The table lists the minimum optical phonon frequency and density of 12 crystals of space group Cm, calculated with PET-OMat-S+D3(BJ) in UPET 0.3.1.

```
crystal,min. optical phonon at Γ (cm⁻¹),density (g/cm³)
CaMgBr2Cl2,70.33,3.0
Ga3Se2S,56.08,4.7
Sn3SeS5,50.16,4.7
Ga5InP6,49.12,4.3
Al4Se3S,48.76,3.3
MgHgBr2Cl2,48.66,4.8
Ga3InSe4,48.15,5.2
BiSb3Te3Se3,43.00,6.7
GaIn3Se4,35.52,5.4
AlGaIn4Sb6,26.15,5.4
InSb3Te4Se2,21.72,6.5
Zn2Hg3Te4Se,17.20,7.1
```

As a tendency, the density is lower where the minimum optical phonon frequency is higher. An exception: Ga3Se2S has a higher minimum optical phonon frequency than Al4Se3S (56.08 cm⁻¹ against 48.76 cm⁻¹), and still its density of 4.7 g/cm³ is higher than that of Al4Se3S, 3.3 g/cm³. A near-equal minimum optical phonon frequency (48.76 cm⁻¹ against 48.15 cm⁻¹) does not give Al4Se3S and Ga3InSe4 a similar density. It is 3.3 g/cm³ for Al4Se3S and 5.2 g/cm³ for Ga3InSe4. At 7.1 g/cm³, the density of Zn2Hg3Te4Se is the highest. At 3.0 g/cm³, that of CaMgBr2Cl2 is the lowest. Those that contain tellurium, 3 in all, average 6.8 g/cm³ in density. The remaining crystals average 4.5 g/cm³.